Crystals of four elements: calculated Debye temperature, static permittivity, electronic permittivity and bulk modulus

This table gathers calculated values of Debye temperature, static permittivity, electronic permittivity and bulk modulus for 10 crystals of four elements. The calculations used PBEsol and were run in the unnamed code.

```json
[
  {"crystal": "Zn2GaPN4", "structure": "I-4", "elastic Debye temperature (K)": 650, "static relative permittivity": 10, "electronic relative permittivity": 5.6, "bulk modulus (GPa)": 195},
  {"crystal": "NbGa2SbO8", "structure": "Cm", "elastic Debye temperature (K)": 479, "static relative permittivity": 16, "electronic relative permittivity": 4.4, "bulk modulus (GPa)": 172},
  {"crystal": "La2SiGeO7", "structure": "Cm", "elastic Debye temperature (K)": 324, "static relative permittivity": 12, "electronic relative permittivity": 3.5, "bulk modulus (GPa)": 108},
  {"crystal": "Al2Ga3InP6", "structure": "C2", "elastic Debye temperature (K)": 423, "static relative permittivity": 12, "electronic relative permittivity": 9.9, "bulk modulus (GPa)": 82},
  {"crystal": "Cd2SiGeP4", "structure": "I-4", "elastic Debye temperature (K)": 356, "static relative permittivity": 14, "electronic relative permittivity": 11.9, "bulk modulus (GPa)": 78},
  {"crystal": "Mg2GaAgSe4", "structure": "I-42m", "elastic Debye temperature (K)": 218, "static relative permittivity": 9, "electronic relative permittivity": 6.5, "bulk modulus (GPa)": 53},
  {"crystal": "ThRbCuS3", "structure": "Cmcm", "elastic Debye temperature (K)": 208, "static relative permittivity": 11, "electronic relative permittivity": 5.6, "bulk modulus (GPa)": 34},
  {"crystal": "AlGaTeS2", "structure": "Cc", "elastic Debye temperature (K)": 256, "static relative permittivity": 9, "electronic relative permittivity": 6.4, "bulk modulus (GPa)": 28},
  {"crystal": "NaGaSnS4", "structure": "I-4", "elastic Debye temperature (K)": 200, "static relative permittivity": 8, "electronic relative permittivity": 5.1, "bulk modulus (GPa)": 21},
  {"crystal": "Cs4ZrGeCl12", "structure": "R-3m", "elastic Debye temperature (K)": 140, "static relative permittivity": 6, "electronic relative permittivity": 3.0, "bulk modulus (GPa)": 11}
]
```

At the two ends of the bulk modulus range sit Zn2GaPN4, with 195 GPa, and Cs4ZrGeCl12, with 11 GPa. As a general tendency, the bulk modulus is higher in crystals whose Debye temperature is higher. An exception appears for Al2Ga3InP6 and La2SiGeO7, where Al2Ga3InP6 has the higher Debye temperature (423 K against 324 K) but a lower bulk modulus (82 GPa against 108 GPa). The 3 crystals that contain sulfur have a mean bulk modulus of 28 GPa, compared with 100 GPa for the rest.